Calculations with r2SCAN in VASP 6.6.1 were carried out for 8 crystals of space group Cm that contain sulfur. The table lists the resulting densities. The mean atomic mass column was taken from the formula, not from the calculations.

\begin{tabular}{lrr}
\hline
crystal & mean atomic mass (u) & density (g/cm³) \\
\hline
ZnHg3Se2S2 & 111 & 7.078 \\
In2Ge2Te4S & 102 & 5.652 \\
Mg6Te4SeS & 64 & 4.463 \\
Zr2Hf2SeS7 & 70 & 4.910 \\
Ge3Sn2Te3S2 & 90 & 5.510 \\
Cd3SeS2 & 80 & 5.001 \\
Hf5Se3S & 129 & 10.370 \\
Ge2Sb2Te3SeS & 98 & 5.401 \\
\hline
\end{tabular}

Crystals with a higher density generally had a higher mean atomic mass as well. Against the tendency, Ge3Sn2Te3S2 shows a higher density than Ge2Sb2Te3SeS (5.510 g/cm³ vs. 5.401 g/cm³), while its mean atomic mass is lower (90 u vs. 98 u).

For reference, density equals mean atomic mass over volume per atom. Taking the mass in u and the volume in Å³, a factor of 1.6605 converted the result to g/cm³. The highest density in the table belonged to Hf5Se3S, at 10.370 g/cm³, and the lowest to Mg6Te4SeS, at 4.463 g/cm³. No conclusion was drawn on whether all listed crystals could be made, since calculations of this kind did not address that, and some were hypothetical.